This screening covers 6 crystals of space group R3. For each crystal, the band gap and effective electron mass were computed at the rSCAN level using VASP. The atomic positions and cell shapes were taken from a prior PBE relaxation.

```
crystal     band gap (eV)  electron mass (mₑ)
GaBi3O6               2.5                1.30
GaInBi2O6             3.5                0.97
ZnCdSiGeO6            2.8                0.26
Mg2GeSnO6             3.6                0.32
Cd2SiGeO6             2.4                0.25
GaIn2BiO6             2.0                0.56
```

The band gap of Mg2GeSnO6 is the largest in this set, at 3.6 eV. At the other end, GaIn2BiO6 has a band gap of 2.0 eV. Within this set, the band gap does not follow the effective electron mass in any evident way.